Density, c-axis phonon-limited electron mobility at 300 K and Young's modulus for a set of crystals that contain calcium

I calculated the density, c-axis phonon-limited electron mobility at 300 K and Young's modulus of 6 crystals that contain calcium with PBEsol, using Quantum ESPRESSO, and collected the results in the table below. The mobility also draws on other calculations: HSE06 bands from VASP, and GGA electron–phonon couplings from Quantum ESPRESSO. Note on the mean atomic mass: it is derived from the formula, not from the calculations.

| crystal | density (g/cm³) | mean atomic mass (u) | c-axis phonon-limited electron mobility at 300 K (cm²/(V s)) | Young's modulus (GPa) |
|---|---|---|---|---|
| CaMg2N2 (P-3m1) | 3.0 | 23.34 | 387 | 187 |
| Ca2BeN2 (I4/mmm) | 2.7 | 23.44 | 225 | 111 |
| Ca2HN (R-3m) | 2.5 | 23.79 | 86 | 98 |
| Ca3BN3 (P4/mmm) | 2.9 | 24.72 | 136 | 75 |
| CaMgO2 (R-3m) | 3.5 | 24.10 | 189 | 213 |
| CaGaSiH (P3m1) | 3.5 | 34.72 | 166 | 108 |

The c-axis phonon-limited electron mobility at 300 K is highest for CaMg2N2, at 387 cm²/(V s), and lowest for Ca2HN, at 86 cm²/(V s). On the whole, a higher c-axis phonon-limited electron mobility at 300 K goes with a higher Young's modulus in this table. Against this tendency, the Young's modulus of CaMg2N2 (187 GPa) is lower than that of CaMgO2 (213 GPa), although CaMg2N2 has a higher c-axis phonon-limited electron mobility at 300 K (387 cm²/(V s) against 189 cm²/(V s)).